### Data: electron affinity, band gap and ionisation energy of single layers that contain tellurium

The table lists electron affinity, band gap and ionisation energy for 7 single layers that contain tellurium, calculated with r2SCAN in GPAW. Before these calculations, all structures had been relaxed with PBE+D3(BJ).

| crystal | electron affinity (eV) | band gap (eV) | ionisation energy (eV) |
|---|---|---|---|
| GaTe | 3.729 | 1.851 | 5.580 |
| InTe | 3.763 | 1.959 | 5.722 |
| CrSiTe3 | 4.293 | 0.796 | 5.089 |
| Bi2Te2S | 4.351 | 1.246 | 5.598 |
| Cr2SiGeTe6 | 4.456 | 0.628 | 5.084 |
| Hf3Te2SeS3 | 4.754 | 0.392 | 5.147 |
| HfTeS | 5.195 | 0.282 | 5.477 |

Band gap ranges from 0.282 eV for HfTeS to 1.959 eV for InTe. The table shows a tendency toward a smaller band gap in crystals with a larger electron affinity. One exception: InTe, with electron affinity 3.763 eV, has a band gap of 1.959 eV, while GaTe, with electron affinity 3.729 eV, has 1.851 eV. So InTe has the larger electron affinity but its band gap is larger. Mean band gap: 0.640 eV for the 3 crystals that contain sulfur, 1.308 eV for the rest.